# Table of band gaps for crystals that contain caesium

Below are 14 crystals that contain caesium with their band gaps. The values come from calculations with PBEsol, run in FLEUR MaX-R8.1. The crystal structures used here were relaxed beforehand with r2SCAN. The mean atomic mass comes from the chemical formula, not from the calculations.

| crystal | structure | mean atomic mass (u) | band gap (eV) |
|---|---|---|---|
| Cs6CuAgO2 | P-6m2 | 100.1 | 1.5 |
| CsMgI3 | P6_3/mmc | 107.6 | 3.1 |
| CsKF2 | P4/mmm | 52.5 | 5.0 |
| Cs2Sn2O3 | R-3m | 78.7 | 0.9 |
| CsKNb2O6 | R3m | 45.4 | 2.8 |
| CsMgSb | P4/nmm | 93.0 | 0.8 |
| CsCdCl3 | cubic perovskite | 70.3 | 1.6 |
| CsLuSe2 | R-3m | 116.5 | 1.7 |
| CsHgCl3 | cubic perovskite | 88.0 | 0.0 |
| Cs2O | Pnma | 93.9 | 1.6 |
| CsAgCl2 | P-3m1 | 77.9 | 2.5 |
| CsICl2 | R-3m | 82.7 | 2.2 |
| Cs2Ge2O3 | R-3m | 65.6 | 0.9 |
| CsNbO3 | cubic perovskite | 54.8 | 1.3 |

CsKF2 has the largest band gap in the table, 5.0 eV. CsHgCl3 has the smallest band gap, 0.0 eV. Knowing the band gap of a crystal here says little about its mean atomic mass.